Calculated surface energy and ionisation energy of films that contain titanium

This step of the workflow collects the surface energy and ionisation energy of 13 films that contain titanium, each calculated with PBE using VASP 6.6.1.

| crystal | crystal structure | film | surface energy (J/m²) | ionisation energy (eV) |
|---|---|---|---|---|
| Ti2N2O(010) | Cmc2_1 | 6.1 Å | 1.315 | 4.812 |
| Sr2TiSnO6(100) | P4/mbm | 5.7 Å | 0.791 | 5.545 |
| HfTiNi2Sn2(110) | Pmn2_1 | 3.8 Å | 1.690 | 4.268 |
| KTiS2(11-20) | R-3m | 3.7 Å | 0.156 | 3.367 |
| MgTiO3(11-20) | R-3 | 10.2 Å | 1.244 | 6.829 |
| LuTiClO3(100) | C2/m | 4.8 Å | 0.738 | 6.738 |
| TiO2(001) | Pbcn | 7.4 Å | 1.121 | 6.632 |
| TiZnO3(11-20) | R3c | 10.3 Å | 0.998 | 6.840 |
| TiS2(001) | Fd-3m | 9.6 Å | 0.352 | 5.938 |
| ZrTiO4(100) | P-42_1m | 7.2 Å | 0.849 | 7.477 |
| TiWO4(001) | P2_1/c | 9.9 Å | 0.754 | 4.895 |
| TiCoSb(110) | half-Heusler | 10.4 Å | 1.738 | 4.296 |
| TiSiC2(11-20) | P6_3mc | 6.4 Å | 1.786 | 4.154 |

There is no clear connection here between the surface energy and the ionisation energy. The highest surface energy in the table belongs to TiSiC2(11-20) (1.786 J/m²), and the lowest to KTiS2(11-20) (0.156 J/m²).